This table gives 8 crystals of space group C2/m that contain oxygen with their density and transverse speed of sound, calculated in SevenNet 0.13.0 with SevenNet-0.

| crystal | density (g/cm³) | transverse speed of sound (km/s) |
|---|---|---|
| Zn4SiSnO8 | 5.70 | 3.131 |
| GdGa3O6 | 5.93 | 2.985 |
| HfTi2WO8 | 6.94 | 2.905 |
| Cd4SiSnO8 | 6.35 | 2.465 |
| LuTaO4 | 7.77 | 2.430 |
| LuFeAg2O4 | 7.38 | 2.089 |
| ScFeAu2O4 | 8.52 | 1.943 |
| Pb2OF5 | 6.41 | 1.564 |

The highest density belongs to ScFeAu2O4 (8.52 g/cm³), the lowest density to Zn4SiSnO8 (5.70 g/cm³). On the whole, transverse speed of sound runs against density: the higher the density, the lower the transverse speed of sound, with exceptions. LuTaO4 and Pb2OF5 go against this: LuTaO4 has the higher density (7.77 g/cm³ against 6.41 g/cm³) but the higher transverse speed of sound (2.430 km/s against 1.564 km/s).

Calculations like these say nothing on whether all the crystals can be made. Some of them exist only on paper.